Below are the mean nearest-neighbour distance and surface energy of 8 films with (001) faces. All values were calculated with rigid-ion Morse in LAMMPS 22 Jul 2025.

| crystal | crystal structure | film | mean nearest-neighbour distance (Å) | surface energy (J/m²) |
|---|---|---|---|---|
| ZrO2(001) | P4_2/mnm | 4.9 Å | 2.02 | 3.087 |
| LiAlO2(001) | P4_12_12 | 7.8 Å | 1.74 | 2.009 |
| Mg3Zn2O5(001) | Immm | 15.0 Å | 2.07 | 1.992 |
| MgSiO3(001) | C2/m | 11.0 Å | 1.67 | 1.597 |
| ZrTiO4(001) | P2/c | 12.7 Å | 1.94 | 1.439 |
| MgO(001) | rock salt | 16.8 Å | 2.12 | 1.109 |
| MgZnO2(001) | I4_1/amd | 8.5 Å | 2.08 | 1.064 |
| Ba2ZrO4(001) | I4/mmm | 6.7 Å | 2.34 | 0.617 |

- The mean nearest-neighbour distance of Ba2ZrO4(001), 2.34 Å, is the largest value in the table, and that of MgSiO3(001), 1.67 Å, is the smallest.
- As a tendency, the surface energy decreases as the mean nearest-neighbour distance increases, so crystals with a larger mean nearest-neighbour distance mostly show a lower surface energy.
- Compared with MgSiO3(001), ZrO2(001) has a larger mean nearest-neighbour distance (2.02 Å against 1.67 Å) but a higher surface energy (3.087 J/m² against 1.597 J/m²), which runs against the trend.